### Point defects in crystals that contain oxygen and their calculated maximum gap near the Fermi level and maximum atomic spin moment

The following table summarizes the maximum gap near the Fermi level and maximum atomic spin moment calculated for 7 point defects in crystals that contain oxygen, where every calculation used HSE06@PBE in GPAW. The crystal structures used in these calculations had previously been relaxed at the PBE level.

| crystal | crystal structure | defect | max. gap near the Fermi level (eV) | max. spin moment of an atom (μB) |
|---|---|---|---|---|
| KBe2BO3F2 | R32 | Si-doped, cell of 36 atoms | 3.05 | 0.26 |
| ZnBeO2 | I-42d | Zn vacancy, cell of 31 atoms | 2.24 | 0.28 |
| Si3GeO8 | C2/m | Ag-doped, cell of 36 atoms | 2.91 | 0.37 |
| WSiO4 | I-4m2 | Sb-doped, cell of 24 atoms | 1.56 | 0.59 |
| Zr3N2O3 | Cmc2_1 | 25% C | 2.17 | 0.22 |
| AlGa2InO6 | R3 | In vacancy, cell of 39 atoms | 2.31 | 0.31 |
| Li2TaNbO6 | R3 | As-doped, cell of 40 atoms | 1.89 | 0.23 |

The maximum gap near the Fermi level does not follow the maximum atomic spin moment in any evident way across this set. Of all entries, Sb-doped WSiO4 shows the largest maximum atomic spin moment, 0.59 μB, and Zr3N2O3 with 25% C the smallest, 0.22 μB.